**A data brief on crystals of space group I4/mmm: density and mean nearest-neighbour distance**

We calculated the density and mean nearest-neighbour distance of 18 crystals of space group I4/mmm with r2SCAN+D3(BJ), using GPAW 26.7.0. The results are summarized in the table. Unlike the other columns, the mean atomic mass is taken from the formula, not calculated.

| crystal | density (g/cm³) | mean atomic mass (u) | mean nearest-neighbour distance (Å) |
|---|---|---|---|
| Sr3Ca5 | 2.05 | 57.91 | 4.04 |
| CaC2 | 2.26 | 21.37 | 1.69 |
| Li3BrCl2 | 2.70 | 28.60 | 2.52 |
| SrC2 | 3.29 | 37.21 | 1.76 |
| Ti2CS2 | 3.30 | 34.37 | 2.23 |
| BaAl4 | 3.49 | 49.05 | 2.86 |
| BaS2 | 3.95 | 67.15 | 2.49 |
| Br | 4.64 | 79.90 | 2.85 |
| SnF4 | 5.06 | 38.94 | 1.94 |
| Sn2CS2 | 5.81 | 62.71 | 2.39 |
| PbF4 | 6.54 | 56.64 | 2.04 |
| Hf2CS2 | 7.05 | 86.62 | 2.37 |
| In | 7.47 | 114.82 | 3.26 |
| HgI | 7.62 | 163.75 | 2.71 |
| Hf2Te2C | 8.06 | 124.84 | 2.52 |
| AuCl | 9.06 | 116.21 | 2.65 |
| HgF | 10.12 | 109.79 | 2.18 |
| AuF | 11.39 | 107.98 | 2.41 |

The highest density in the table belongs to AuF, at 11.39 g/cm³, and the lowest to Sr3Ca5, at 2.05 g/cm³. Crystals with a higher density tend to have a higher mean atomic mass as well. The trend does not hold for Ti2CS2 and Sr3Ca5. Although Ti2CS2 has a higher density (3.30 g/cm³ versus 2.05 g/cm³), its mean atomic mass is lower, at 34.37 u compared with 57.91 u. Sr3Ca5 has heavier atoms than Ti2CS2, yet it is less dense. This is explained by its volume per atom of 46.870 Å³, compared with 17.320 Å³, as density is mass over volume per atom. The mean density is 8.28 g/cm³ among the 4 crystals that contain fluorine and 5.05 g/cm³ among those that do not.